**Table of density and mean nearest-neighbour distance for crystals of space group I-4m2 that contain arsenic**

I calculated the density and mean nearest-neighbour distance of 14 crystals of space group I-4m2 that contain arsenic with PBEsol in CP2K, and the table below lists the results. The column with mean atomic mass is taken from the formula, not from any calculation.

| crystal | density (g/cm³) | mean nearest-neighbour distance (Å) | mean atomic mass (u) |
|---|---|---|---|
| SrTaNiAs2 | 7.78 | 2.67 | 95.42 |
| BaNiCuAs2 | 6.78 | 2.61 | 81.88 |
| In5AsP2N2 | 5.61 | 2.37 | 73.90 |
| In3Sb2As | 5.51 | 2.77 | 110.48 |
| GaB2SbAs2 | 5.49 | 2.23 | 60.49 |
| GaIn2SbAs2 | 5.46 | 2.62 | 95.16 |
| Ga3SbAs2 | 5.29 | 2.52 | 80.13 |
| AlSb2As2N | 4.93 | 2.40 | 72.39 |
| Ga2InAsP2 | 4.70 | 2.43 | 65.19 |
| AlGa2As3 | 4.64 | 2.47 | 65.20 |
| Al2GaSbAs2 | 4.30 | 2.53 | 65.88 |
| Al2GaAs3 | 4.12 | 2.48 | 58.08 |
| AlGa2AsP2 | 3.92 | 2.39 | 50.55 |
| Al2InAsP2 | 3.64 | 2.44 | 50.94 |

In this set the density is lowest for Al2InAsP2 (3.64 g/cm³) and highest for SrTaNiAs2 (7.78 g/cm³). There is a tendency for the density to be higher in crystals whose mean atomic mass is higher, but it does not hold for every pair. An exception I find is GaIn2SbAs2, whose mean atomic mass (95.16 u) is higher than that of In5AsP2N2 (73.90 u) while its density (5.46 g/cm³) is lower than that of In5AsP2N2 (5.61 g/cm³). A similar mean atomic mass does not mean a similar density here: SrTaNiAs2 has 95.42 u and 7.78 g/cm³, GaIn2SbAs2 has 95.16 u and 5.46 g/cm³. Averaged over the 6 crystals that contain aluminium, the density is 4.26 g/cm³. For the rest it is 5.83 g/cm³.